Lattice parameters a of crystals of space group I4/m

Calculations with SevenNet-l3i5+D3(BJ) in SevenNet gave lattice parameters a for 14 crystals of space group I4/m, as tabulated below. The mean atomic mass needs no calculation. It is fixed by the formula. Some of these crystals exist only on paper. Calculations of this kind cannot show whether all of them can be made.

| crystal | a (Å) | mean atomic mass (u) |
|---|---|---|
| Ca2TaGaO6 | 5.445 | 42.68 |
| Ca2TiSnO6 | 5.479 | 34.27 |
| Sr2TaGaO6 | 5.582 | 52.19 |
| Sr2TiSnO6 | 5.612 | 43.78 |
| Sr2HfTiO6 | 5.633 | 49.76 |
| Sr2ZrTiO6 | 5.659 | 41.03 |
| Sr2TiPbO6 | 5.688 | 52.63 |
| Sr2ZrSnO6 | 5.762 | 48.12 |
| Sr2ZrHfO6 | 5.767 | 54.09 |
| Ba2ZrHfO6 | 5.948 | 64.04 |
| Ba2ZrPbO6 | 6.021 | 66.91 |
| AsF5 | 6.583 | 28.32 |
| Li2BiF5 | 7.184 | 39.73 |
| Li2BiCl5 | 8.289 | 50.01 |

Across these crystals, lattice parameter a and mean atomic mass vary without a clear connection. Mean lattice parameter a is 5.691 Å for the 11 crystals that contain oxygen and 7.352 Å for the rest.